Listed below are 19 films with (010) faces together with their mean nearest-neighbour distance and surface energy, each obtained from a SevenNet-0 calculation in SevenNet 0.13.0.

```
crystal         crystal structure    film  mean nearest-neighbour distance (Å)  surface energy (J/m²)
AlCuPt(010)                  Ima2   6.5 Å                               2.4211                  1.077
Sn3PbO8(010)                 Cmmm  10.3 Å                               2.0747                  0.783
CrAs(010)                    Pnma   5.4 Å                               2.4176                  1.188
Nb2AsP(010)                  Imm2   3.4 Å                               2.4894                  1.586
Te(010)                     Pm-3m   9.1 Å                               3.0279                  0.091
NiRuSi2(010)               Pmn2_1   5.5 Å                               2.3488                  1.877
AlGa5As6(010)                  Cm  12.2 Å                               2.4671                  0.544
WMo3(010)                    Cmmm  11.1 Å                               2.6573                  2.707
ZrO2(010)                    Pnma   3.4 Å                               1.9990                  0.775
GePbO4(010)                  Cmmm  10.3 Å                               1.9852                  0.665
YScAlInN4(010)                 Cm   7.0 Å                               1.9768                  0.992
PtGe2(010)                   Pnnm   6.2 Å                               2.4861                  0.790
AlGa2As3(010)                Imm2  18.1 Å                               2.4687                  0.545
YSc2N3(010)                  Immm   6.9 Å                               2.2901                  1.146
TiNbO4(010)                  Cmmm  10.1 Å                               1.9505                  0.614
Al4SbAs2P(010)                 Cm   4.1 Å                               2.4067                  0.455
Sc2Pt3Si2(010)               Pbam  13.0 Å                               2.5483                  1.256
Sc2TiSiO7(010)                 Cm   4.3 Å                               1.7888                  1.332
GeO2(010)                    Pbcn  10.8 Å                               1.8555                  1.168
```

In this table the surface energy and the mean nearest-neighbour distance vary without any obvious connection to one another. The highest surface energy in the table belongs to WMo3(010) (2.707 J/m²). The lowest surface energy belongs to Te(010) (0.091 J/m²).